Work function and surface energy of films with (111) faces

For 9 films with (111) faces I have computed the work function and surface energy with PBEsol, using GPAW. The results are collected in the table below.

| crystal | crystal structure | film | work function (eV) | surface energy (J/m²) |
|---|---|---|---|---|
| Ru(111) | fcc | 8.7 Å | 5.1 | 2.9 |
| ScIn3(111) | Cu3Au type | 7.7 Å | 4.1 | 0.8 |
| IrSn2(111) | fluorite | 14.7 Å | 4.4 | 0.9 |
| Ru3Sb(111) | Cu3Au type | 4.5 Å | 4.5 | 1.4 |
| Cs2GeI6(111) | Fm-3m | 19.6 Å | 5.5 | 0.1 |
| NiAg3(111) | Cu3Au type | 9.0 Å | 4.8 | 1.2 |
| Cu3Pd(111) | Cu3Au type | 8.4 Å | 5.0 | 1.6 |
| CrAu3(111) | Cu3Au type | 9.3 Å | 5.0 | 1.1 |
| CuAu3(111) | Cu3Au type | 4.6 Å | 5.4 | 1.0 |

I have looked for a pattern linking surface energy and work function in these data and found none that is clear.